## Bulk modulus and Young's modulus for a set of crystals that contain palladium

Calculated with SevenNet-0 in SevenNet 0.13.0, the bulk modulus and Young's modulus of 12 crystals that contain palladium are summarized in the following table. From the formula alone, the mean atomic mass is fixed, so it is not a computed result.

```
crystal       structure  mean atomic mass (u)  bulk modulus (GPa)  Young's modulus (GPa)
CaPd          CsCl type                    73                  57                     50
MgPd          CsCl type                    65                  93                     56
Cu3Ag6Pd3Sn4         Cm                   102                  97                     47
CuAg6Pd5Sn4        Fmm2                   107                 101                     45
PdPtTe2           P-3m1                   139                 103                     24
PdPtSiGe         P2_1/m                   101                 127                     59
FeNiPdPt           Pmmm                   104                 146                    151
CoPdPt2Si4           Pm                    83                 156                    100
NiPdSi2          P2_1/m                    55                 156                    100
Fe2Ni2PdPt3        Cmmm                   115                 160                    167
MnNi5PdPt          Pmmm                    81                 173                    158
Co2NiPd            Pmmm                    71                 208                    178
```

Across the table, bulk modulus and Young's modulus broadly rise together. Exceptions do occur. PdPtTe2 has a higher bulk modulus than CaPd (103 GPa against 57 GPa), yet its Young's modulus is lower (24 GPa against 50 GPa). In CuAg6Pd5Sn4 and MgPd we find one more exception: CuAg6Pd5Sn4 has the higher bulk modulus (101 GPa vs. 93 GPa), while its Young's modulus is lower (45 GPa vs. 56 GPa).